Computed longitudinal speed of sound, Debye temperature and Young's modulus for crystals that contain strontium

The values in this table come from MACE-MPA-0 calculations in MACE 0.3.16 and cover the longitudinal speed of sound, Debye temperature and Young's modulus of 21 crystals that contain strontium.

```
crystal     structure  longitudinal speed of sound (km/s)  elastic Debye temperature (K)  Young's modulus (GPa)
Ba3SrI4O2          Cm                               2.686                            136                   23.0
SrAg4PbO4          C2                               2.689                            159                   30.2
Sr6Si2SO         C2/m                               4.000                            226                   40.9
SrCaMg4        P6_3mc                               4.921                            304                   42.4
SrCaSb         I4/mmm                               4.027                            243                   56.2
SrCa2PbO       P4/mmm                               4.369                            299                   88.2
BaSr2O3          Cmcm                               4.737                            325                   92.0
BaSr5O6         P-62m                               4.949                            348                   99.2
SrCaZn5Ni5       Cmm2                               4.549                            329                  103.5
BaSrCuO3         C2/m                               5.113                            373                  118.6
SrCaZr2O6        Pmm2                               6.307                            428                  120.4
Sr2LiReO6       Fm-3m                               5.046                            398                  122.7
Sr3NiO4         Pm-3m                               5.786                            458                  149.6
SrNb2PbO6       Fm-3m                               5.961                            399                  152.8
SrSc2SnO6          R3                               6.660                            500                  161.0
BaSr2Ta3O9     P4/mmm                               5.777                            415                  189.7
BaSrTiNbO6       Pmmm                               6.951                            543                  220.7
Sr2TiSnO6      P4/mmm                               7.095                            577                  232.0
Sr2ZrHfO6      P4/mmm                               6.771                            527                  234.5
BaSrHf2O6        Pmm2                               6.110                            479                  241.9
SrTi2SnO6       Fm-3m                               7.613                            609                  246.5
```

The table shows a tendency for the Young's modulus to increase along with the Debye temperature. The tendency does not hold between BaSrTiNbO6 and BaSrHf2O6: the Debye temperature is 543 K for BaSrTiNbO6 and 479 K for BaSrHf2O6, but the Young's modulus is 220.7 GPa for BaSrTiNbO6 and 241.9 GPa for BaSrHf2O6, so BaSrTiNbO6 has the lower Young's modulus. A further exception is SrCaZr2O6. Compared with SrNb2PbO6, it shows a higher Debye temperature (428 K versus 399 K) but a Young's modulus that is lower (120.4 GPa versus 152.8 GPa).